Crystals that contain manganese: Fermi velocity and net spin moment per atom

For 9 crystals that contain manganese we computed the Fermi velocity and net spin moment per atom with PW91 in FLEUR, and the results are collected in the table. The crystal structures were relaxed beforehand with PBEsol, a different method from the one used for these values.

```
crystal                mean Fermi velocity (×10⁵ m/s)  net moment per atom (μB)
TaMnH (Amm2)                                     4.92                       0.4
MnNi2Ge (Heusler)                                4.06                       1.0
MnGaAgPt (F-43m)                                 6.45                       1.0
MnAgPtSn (F-43m)                                 6.28                       1.0
MnAgPtGe (F-43m)                                 5.73                       1.0
MgMnBi (half-Heusler)                            2.45                       1.2
MnFeCo (Fmm2)                                    2.43                       1.7
MnCo3 (P4/mmm)                                   2.02                       2.0
Mn2TeS (P3m1)                                    1.59                       2.4
```

- The net spin moment per atom spans the range from 0.4 μB for TaMnH to 2.4 μB for Mn2TeS.
- A lower Fermi velocity is usually found in the crystals with a larger net spin moment per atom, although not in every case.
- An example that breaks the trend is MnGaAgPt, which has a larger net spin moment per atom than TaMnH (1.0 μB and 0.4 μB) but a Fermi velocity that is higher (6.45 ×10⁵ m/s and 4.92 ×10⁵ m/s).